### Results for films with (10-10) faces: density of states near the Fermi level and net spin moment per atom

Using LDA in GPAW, we calculate the density of states near the Fermi level and net spin moment per atom for each of 6 films with (10-10) faces. The table shows the values. A relaxation with PBE provides the crystal structures for these calculations.

| crystal | crystal structure | film | DOS within 0.2 eV of the Fermi level (states/eV per atom) | net moment per atom (μB) |
|---|---|---|---|---|
| Fe3Si2Pb(10-10) | – | 7 Å, Pb at the surface | 1.16 | 0.6 |
| VP(10-10) | NiAs type | 10.9 Å | 0.94 | 0.0 |
| FeSe(10-10) | wurtzite | 13.5 Å | 1.22 | 1.2 |
| TiNb3C2(10-10) | – | 11 Å, Ti at the surface | 0.83 | 0.1 |
| FeGe(10-10) | P6/mmm | 7.2 Å | 1.04 | 0.7 |
| Fe3Si2Ge(10-10) | – | 7 Å, Ge at the surface | 1.09 | 0.4 |

We see net spin moment per atom and density of states near the Fermi level move together in most rows: a crystal with a larger net spin moment per atom usually has a higher density of states near the Fermi level. TiNb3C2(10-10) and VP(10-10) go against this tendency: TiNb3C2(10-10) has the larger net spin moment per atom (0.1 μB against 0.0 μB), yet its density of states near the Fermi level is lower, 0.83 states/eV per atom against 0.94 states/eV per atom.